**Elastic constant C11, formation energy, elastic constant C44 and Poisson's ratio for crystals that contain magnesium, as calculated**

Here we collect 12 crystals that contain magnesium together with their elastic constant C11, formation energy, elastic constant C44 and Poisson's ratio. Every value was calculated with SevenNet-l3i5, using SevenNet.

| crystal | structure | C11 (GPa) | formation energy (eV/atom) | C44 (GPa) | Poisson's ratio |
|---|---|---|---|---|---|
| RbMg2BO3F2 | R32 | 92.6 | -2.8087 | 9 | 0.242 |
| MgO | rock salt | 240.3 | -2.6984 | 116 | 0.203 |
| Mg3ScGaO6 | R3m | 218.2 | -2.6695 | 57 | 0.316 |
| MgTiO3 | cubic perovskite | 341.2 | -2.5088 | 65 | 0.305 |
| Mg3AlGaO6 | R3m | 217.1 | -2.4639 | 54 | 0.356 |
| Mg2PbO4 | spinel | 139.0 | -1.8942 | 70 | 0.316 |
| Mg2Pt3O8 | R-3m | 219.6 | -1.1619 | 9 | 0.378 |
| MgAl2Se4 | spinel | 80.2 | -0.9526 | 41 | 0.331 |
| MgGaInS4 | R3m | 85.4 | -0.7582 | 22 | 0.380 |
| MgHg2S3 | P3m1 | 72.9 | -0.5468 | 13 | 0.360 |
| Mg2Si | antifluorite | 90.8 | -0.1013 | 25 | 0.310 |
| MgZn13 | Fm-3c | 92.9 | -0.0013 | 9 | 0.417 |

There is a tendency for the formation energy and the Poisson's ratio to rise together: crystals with a higher formation energy usually have a higher Poisson's ratio. One exception: Mg2Si has a higher formation energy than Mg3AlGaO6 (-0.1013 eV/atom against -2.4639 eV/atom), while its Poisson's ratio is lower (0.310 against 0.356). Of the crystals in the table, 7 contain oxygen. Their mean formation energy is -2.3151 eV/atom, while that of the others is -0.4720 eV/atom. The formation energy is highest for MgZn13, at -0.0013 eV/atom, and lowest for RbMg2BO3F2, at -2.8087 eV/atom.